**Table of density and mean nearest-neighbour distance for crystals of space group P3m1**

We calculated the density and mean nearest-neighbour distance of 8 crystals of space group P3m1 with PBE, using VASP. The table collects the results. Unlike the other columns, the mean atomic mass is taken from the formula alone.

\begin{tabular}{lrrr}
\hline
crystal & density (g/cm³) & mean nearest-neighbour distance (Å) & mean atomic mass (u) \\
\hline
Ta2Nb3CN4 & 10.65 & 2.23 & 70.9 \\
FeNi & 8.39 & 2.50 & 57.3 \\
NiHgAsBr & 7.16 & 2.40 & 103.5 \\
CaZn2BiAs & 6.10 & 2.73 & 90.9 \\
Zn2Cd2HgSe5 & 5.74 & 2.58 & 95.1 \\
Ge2C & 5.64 & 2.08 & 52.4 \\
BaAlGeH & 4.56 & 2.16 & 59.5 \\
Al2InBN4 & 4.55 & 1.80 & 29.5 \\
\hline
\end{tabular}

The mean nearest-neighbour distance ranges from 1.80 Å for Al2InBN4 up to 2.73 Å for CaZn2BiAs. Crystals with a higher mean atomic mass mostly have a larger mean nearest-neighbour distance too. Ta2Nb3CN4 and FeNi go against this. Ta2Nb3CN4 has the higher mean atomic mass, 70.9 u to 57.3 u, while its mean nearest-neighbour distance of 2.23 Å is smaller than the 2.50 Å of FeNi. A further exception is NiHgAsBr compared with CaZn2BiAs. By mean atomic mass, NiHgAsBr comes out ahead with 103.5 u against 90.9 u. Its mean nearest-neighbour distance is nonetheless smaller, 2.40 Å against 2.73 Å.